### Table of effective hole mass, formation energy and mean nearest-neighbour distance for crystals that contain aluminium

The following table gives calculated values for 8 crystals that contain aluminium: the effective hole mass, formation energy and mean nearest-neighbour distance, obtained with r2SCAN in VASP.

| crystal | structure | hole mass (mₑ) | formation energy (eV/atom) | mean nearest-neighbour distance (Å) |
|---|---|---|---|---|
| Al2Ga2InAs5 | Cm | 0.184 | -0.5041 | 2.4697 |
| AlGa4As4P | Imm2 | 0.186 | -0.5053 | 2.4198 |
| AlInAsP | Cm | 0.291 | -0.5114 | 2.4373 |
| Al8AsP7 | Cm | 0.350 | -0.7311 | 2.3727 |
| Al3B2P5 | R3m | 0.351 | -0.3559 | 2.1359 |
| Sc5AlN6 | P2/m | 0.373 | -2.0290 | 2.1971 |
| Al3GaCd2Se8 | C2 | 0.474 | -0.9163 | 2.4378 |
| MgAl4CdS8 | F-43m | 0.866 | -1.2666 | 2.4291 |

No crystal in the table has a formation energy above that of Al3B2P5, which is -0.3559 eV/atom, and none has one below that of Sc5AlN6, which is -2.0290 eV/atom. There is a general trend in the table. When the effective hole mass is larger, the formation energy is in most cases lower. The trend does not hold for Al3B2P5 and AlGa4As4P. Although Al3B2P5 has the larger effective hole mass, 0.351 mₑ compared with 0.186 mₑ, its formation energy of -0.3559 eV/atom is higher than that of AlGa4As4P, -0.5053 eV/atom.